## Crystals of space group Pmma and their transverse speed of sound, lattice parameter b and longitudinal speed of sound

The following table contains calculated transverse speed of sound, lattice parameter b and longitudinal speed of sound for 6 crystals of space group Pmma. All calculations used r2SCAN and were run in VASP 6.6.1.

```
crystal  transverse speed of sound (km/s)   b (Å)  longitudinal speed of sound (km/s)
MgCd                                2.125  3.2258                               3.931
GeSn                                2.463  4.3378                               4.231
TaPt                                2.321  2.7891                               4.579
PtW                                 2.779  2.7414                               5.097
NbPt                                2.751  2.7839                               5.186
SiGe                                4.015  3.9326                               6.599
```

The longitudinal speed of sound ranges from 3.931 km/s for MgCd to 6.599 km/s for SiGe. There is a broad tendency for the longitudinal speed of sound to increase with the transverse speed of sound: entries with a higher transverse speed of sound mostly show a higher longitudinal speed of sound. A comparison of GeSn and TaPt runs against this tendency. GeSn has the higher transverse speed of sound of the two (2.463 km/s against 2.321 km/s), while its longitudinal speed of sound (4.231 km/s) is lower than that of TaPt (4.579 km/s).